# Crystals of four elements: volume per atom, Debye temperature and formation energy

We run SevenNet 0.13.0 with SevenNet-0 on 15 crystals of four elements and report their calculated volume per atom, Debye temperature and formation energy in the table.

| crystal | volume per atom (Å³) | elastic Debye temperature (K) | formation energy (eV/atom) |
|---|---|---|---|
| AlGaTlSb3 (Imm2) | 33.12 | 160.2 | −0.07 |
| AlGa3In6P10 (C2) | 23.99 | 296.6 | −0.30 |
| TaNb2Al7Co2 (Cm) | 15.18 | 323.1 | −0.32 |
| CoNi2PdSi8 (Pmm2) | 13.92 | 259.0 | −0.38 |
| In2Ag3BiO6 (C2/m) | 16.43 | 219.7 | −0.99 |
| CaMg2CdSe4 (Cm) | 29.77 | 204.8 | −1.21 |
| CaMgAsCl (Pmm2) | 25.24 | 263.2 | −1.29 |
| SrCaPt3O8 (R3m) | 14.19 | 313.6 | −1.35 |
| Cs2LiLaI6 (Fm-3m) | 46.37 | 103.1 | −1.63 |
| AlGaCu2O4 (Pnnm) | 10.79 | 487.7 | −1.73 |
| MgZnGe4O10 (Amm2) | 11.08 | 532.4 | −1.75 |
| Li8SeS3O16 (P1) | 12.67 | 383.1 | −1.82 |
| ScPb2SbO6 (Fm-3m) | 13.71 | 416.9 | −1.89 |
| Ga2SiGeO7 (Cm) | 11.51 | 501.7 | −2.04 |
| BaSrNb2O6 (Fm-3m) | 14.01 | 479.2 | −2.80 |

MgZnGe4O10 shows the highest Debye temperature in the table (532.4 K), while Cs2LiLaI6 shows the lowest (103.1 K). Where the Debye temperature is higher, the volume per atom is usually smaller.

One exception involves TaNb2Al7Co2 and CoNi2PdSi8. The Debye temperature of TaNb2Al7Co2 is higher (323.1 K against 259.0 K), but its volume per atom is larger (15.18 Å³ against 13.92 Å³). Splitting the table, we find a mean Debye temperature of 416.8 K for the 8 crystals that contain oxygen and of 230.0 K for all others.